The table lists 11 films with (101) faces with their surface energy and mean nearest-neighbour distance. Every value comes from my MACE-MPA-0 calculations in MACE 0.3.16.

```
crystal	crystal structure	film	surface energy (J/m²)	mean nearest-neighbour distance (Å)
TlNi2Se2(101)	I4/mmm	11.0 Å	0.22	2.455
CuO(101)	P4_2/mmc	5.0 Å	0.41	1.859
SrCo2As2(101)	I4/mmm	7.4 Å	0.94	2.467
BaCr2As2(101)	I4/mmm	3.8 Å	0.94	2.596
CaCo2As2(101)	I4/mmm	3.7 Å	1.02	2.442
CoNiSi4(101)	P4/mmm	12.4 Å	1.34	2.304
Zr2Ga(101)	I4/mcm	4.2 Å	1.61	2.852
CaFe2P2(101)	I4/mmm	7.1 Å	1.62	2.348
Zr2Rh(101)	I4/mcm	10.5 Å	1.65	2.716
Zn2AlNi3(101)	P4/mmm	5.3 Å	1.84	2.429
FeNi(101)	P4/mmm	16.5 Å	2.27	2.488
```

I looked for a trend between surface energy and mean nearest-neighbour distance, but the values look scattered. The surface energy ranges from 0.22 J/m² for TlNi2Se2(101) up to 2.27 J/m² for FeNi(101).